The table below lists the surface energy and mean nearest-neighbour distance of 16 films that contain silicon. I calculated all values with PET-MAD-S 1.6 in UPET 0.3.1.

| crystal | crystal structure | film | surface energy (J/m²) | mean nearest-neighbour distance (Å) |
|---|---|---|---|---|
| ZnSiN2(100) | Pna2_1 | 7.9 Å | 2.042 | 1.741 |
| SnSiO4(100) | Pmn2_1 | 5.9 Å | 0.867 | 1.758 |
| MgSiO3(100) | Pnma | 7.4 Å | 1.591 | 1.773 |
| MgSiN2(11-20) | R-3m | 5.7 Å | 1.869 | 1.832 |
| CoNiSi4(101) | P4/mmm | 12.3 Å | 1.459 | 2.287 |
| NiPdSi2(010) | Pmc2_1 | 11.7 Å | 1.859 | 2.327 |
| CoPdSi2(001) | P2_1 | 13.8 Å | 1.299 | 2.329 |
| PtSi(010) | Pnma | 3.6 Å | 1.238 | 2.429 |
| SiTe2(110) | I-42d | 15.5 Å | 0.440 | 2.482 |
| LiSiGe(11-20) | R3m | 5.8 Å | 0.929 | 2.489 |
| WMo3Si8(010) | Immm | 7.8 Å | 2.092 | 2.523 |
| TiRu2Si(110) | Heusler | 14.7 Å | 2.731 | 2.535 |
| TiTa2Si6(001) | C222 | 6.6 Å | 2.321 | 2.537 |
| WSiGe(010) | Cmcm | 8.1 Å | 1.646 | 2.567 |
| TaNbSi2(010) | Amm2 | 9.8 Å | 2.324 | 2.573 |
| HfSiTe4(110) | Cmc2_1 | 11.4 Å | 0.644 | 2.679 |

Among these crystals, the mean nearest-neighbour distance of HfSiTe4(110) is largest, at 2.679 Å, while that of ZnSiN2(100) is smallest, at 1.741 Å. I looked for a connection between the surface energy and the mean nearest-neighbour distance but see none that is clear. The surface energy is nearly the same for MgSiN2(11-20) and NiPdSi2(010) (1.869 J/m² and 1.859 J/m²), yet their mean nearest-neighbour distances differ clearly: 1.832 Å and 2.327 Å.